## Values of band gap, ionisation energy and electron affinity for films that contain arsenic

Listed are 13 films that contain arsenic with their band gap, ionisation energy and electron affinity, each calculated with r2SCAN in VASP. All structures used here had previously been relaxed with PBE.

| crystal | crystal structure | film | band gap (eV) | ionisation energy (eV) | electron affinity (eV) |
|---|---|---|---|---|---|
| Al2AsP(11-20) | P3m1 | 6.0 Å | 1.4 | 5.807 | 4.42 |
| Al4InAs2P3(010) | Cm | 8.0 Å | 1.6 | 5.760 | 4.12 |
| Ga5As2P3(100) | I-4m2 | 4.0 Å | 2.0 | 5.532 | 3.49 |
| AlIn4As4P(11-20) | R3m | 4.3 Å | 2.0 | 5.524 | 3.53 |
| Al3Ga2As5(100) | – | 8 Å, As at the surface | 1.5 | 5.493 | 4.02 |
| AlIn2AsP2(010) | Imm2 | 12.4 Å | 1.6 | 5.424 | 3.85 |
| Al2Ga2InAs5(11-20) | R3m | 6.2 Å | 0.6 | 5.380 | 4.75 |
| Ga5As3P2(11-20) | R3m | 8.0 Å | 1.4 | 5.365 | 3.96 |
| GaIn4As3P2(100) | Imm2 | 8.5 Å | 1.2 | 5.236 | 4.04 |
| B2AsN(010) | C2/m | 6.6 Å | 0.3 | 5.110 | 4.79 |
| ZnAs(001) | Pbca | 11.5 Å | 0.9 | 4.912 | 4.05 |
| Ga3Sb2As(100) | Imm2 | 8.6 Å | 0.9 | 4.904 | 3.97 |
| In5Sb4As(100) | I-4m2 | 9.3 Å | 0.8 | 4.830 | 4.00 |

Among the crystals, 7 contain phosphorus. Their mean band gap is 1.6 eV, that of the others 0.8 eV. Crystals with a larger band gap tend to have a higher ionisation energy as well. A counterexample is AlIn4As4P(11-20), whose band gap of 2.0 eV is larger than the 1.4 eV of Al2AsP(11-20), while its ionisation energy, 5.524 eV, is lower than the 5.807 eV found for Al2AsP(11-20).